With PBEsol in GPAW with local orbitals, the surface energy, density of states near the Fermi level and work function were calculated for 8 films with (001) faces. The table collects the results.

| crystal | crystal structure | film | surface energy (J/m²) | DOS within 0.2 eV of the Fermi level (states/eV per atom) | work function (eV) |
|---|---|---|---|---|---|
| Ti2Si3Ge(001) | P2/c | 8.6 Å | 2.011 | 0.7 | 3.943 |
| PtSi(001) | Pnma | 8.9 Å | 1.822 | 0.4 | 4.855 |
| PtMo(001) | Pmma | 19.7 Å | 2.698 | 0.8 | 5.293 |
| HfC(001) | rock salt | 7.0 Å | 2.099 | 0.2 | 4.019 |
| SiP2(001) | Pa-3 | 11.4 Å | 0.765 | 0.1 | 4.909 |
| AuSn4(001) | Ccce | 9.8 Å | 0.679 | 0.5 | 4.315 |
| Co2P(001) | Pnma | 6.5 Å | 2.869 | 1.3 | 4.479 |
| Co(001) | fcc | 3.5 Å | 3.842 | 1.4 | 3.538 |

At the top end of the surface energy range stands Co(001) with 3.842 J/m². The bottom end is AuSn4(001) with 0.679 J/m². Sorting by surface energy brings out a trend: the density of states near the Fermi level is mostly higher where the surface energy is higher, even if not in every case. For HfC(001) and AuSn4(001) the tendency is reversed: surface energy 2.099 J/m² against 0.679 J/m², density of states near the Fermi level 0.2 states/eV per atom against 0.5 states/eV per atom, so HfC(001) has the higher surface energy but the lower density of states near the Fermi level. A mean surface energy of 1.533 J/m² is found for the 3 crystals that contain silicon, and one of 2.437 J/m² for all others.